Calculated values of formation energy and volume per atom are given below for 16 crystals that contain selenium. All calculations were performed with r2SCAN in VASP.

| crystal | formation energy (eV/atom) | volume per atom (Å³) |
|---|---|---|
| VCu3Se4 (I-43m) | −0.06 | 18.0 |
| BiSbSe4 (Cmcm) | −0.08 | 34.9 |
| CuPSe (Pnma) | −0.19 | 19.3 |
| GeBi2Se4 (I-4m2) | −0.23 | 27.7 |
| GeSnSe2 (R-3m) | −0.27 | 24.6 |
| CdCu2SnSe2S2 (Amm2) | −0.49 | 22.8 |
| Cd3Te2Se (Cm) | −0.61 | 33.1 |
| Cd4Te2SeS (Pm) | −0.63 | 31.1 |
| Cd5SnSeS5 (Cm) | −0.68 | 26.3 |
| ZnSe (wurtzite) | −0.84 | 22.7 |
| Ba2CuTeSe6 (I4/m) | −0.96 | 28.7 |
| Mg2AlCuSe4 (I-42m) | −1.10 | 23.8 |
| Mg3ZnSe4 (P4/mmm) | −1.22 | 20.0 |
| ZrTiSe4 (C2/m) | −1.26 | 25.3 |
| Zr3HfSe8 (P-43m) | −1.28 | 23.9 |
| BaZrSe3 (P6_3/mmc) | −1.88 | 29.0 |

- No consistent tendency links the volume per atom to the formation energy among the listed crystals.
- Among the listed crystals, 3 contain tellurium. Their mean volume per atom is 31.0 Å³, compared with 24.5 Å³ for the rest.
- BiSbSe4 shows the largest volume per atom of the table and VCu3Se4 the smallest.